Band gap, density and formation energy of crystals of space group P-3m1

Here we list 8 crystals of space group P-3m1 together with their band gap, density and formation energy. The values are results of r2SCAN+rVV10 calculations that we run in VASP.

| crystal | band gap (eV) | density (g/cm³) | formation energy (eV/atom) |
|---|---|---|---|
| Cd3Te2Se | 0.0 | 7.120 | −0.46 |
| GeSnTe4 | 0.0 | 6.697 | −0.03 |
| Ga4GeTe6S | 0.0 | 6.086 | −0.20 |
| GeSnO4 | 2.5 | 5.885 | −1.64 |
| PtSnS4 | 1.1 | 5.839 | −0.54 |
| GeSnSe4 | 0.2 | 5.686 | −0.28 |
| GeSnS4 | 1.0 | 4.134 | −0.43 |
| ScBN2 | 0.0 | 3.506 | −0.24 |

Crystals with a higher formation energy mostly have a smaller band gap. Compare GeSnSe4 with Cd3Te2Se: GeSnSe4 has the higher formation energy, −0.28 eV/atom against −0.46 eV/atom, while its band gap of 0.2 eV is larger than the 0.0 eV of Cd3Te2Se. On average, the band gap comes to 0.0 eV for the 3 crystals that contain tellurium and to 1.0 eV for the rest.